Sheets that contain germanium: electron affinity and ionisation energy

The data set covers 10 sheets that contain germanium. For each of them the table gives the electron affinity and ionisation energy, calculated with rVV10 in VASP 6.6.1.

```
crystal	form	electron affinity (eV)	ionisation energy (eV)
GeBiTe3	3 layers	4.843	5.1
Ge2BrN	2 layers	4.607	5.6
Cr2SiGeSe6	2 layers	4.910	5.7
GeS	3 layers	3.623	5.1
GeSnSb4Se8	single layer	5.045	5.5
Sc2Ge2Se5	single layer	5.040	6.1
Ge2SeS	4 layers	3.754	4.9
GeSnF4	single layer	2.569	6.5
InGeTe3	2 layers	4.918	5.4
GeBi2Te4	single layer	4.408	5.4
```

I find the largest electron affinity for GeSnSb4Se8 (5.045 eV) and the smallest electron affinity for GeSnF4 (2.569 eV). In this table I see no clear relation between the ionisation energy and the electron affinity.